The values in the following table, the minimum direct gap and density of 8 crystals that contain bromine, were obtained from PBE calculations in VASP 6.6.1.

```
crystal        structure  minimum direct gap (eV)  density (g/cm³)
NaLiBrCl             R3m                     4.49            2.738
Na2BrF            P4/mmm                     4.47            2.798
CsRb3Br2Cl2       I4/mmm                     4.44            3.038
Cs3Rb2KBr3Cl3       Cmm2                     4.31            3.621
Li2BrF              Pmmn                     3.74            3.149
RbCaIBr2            Pmma                     3.54            3.342
LiCuHBr              R3m                     2.31            3.662
K2SeBr6            Fm-3m                     1.98            3.462
```

On the whole, the density is lower where the minimum direct gap is larger, although the rule is not strict. One exception is Cs3Rb2KBr3Cl3, which has a larger minimum direct gap than RbCaIBr2 (4.31 eV against 3.54 eV) but a higher density (3.621 g/cm³ against 3.342 g/cm³).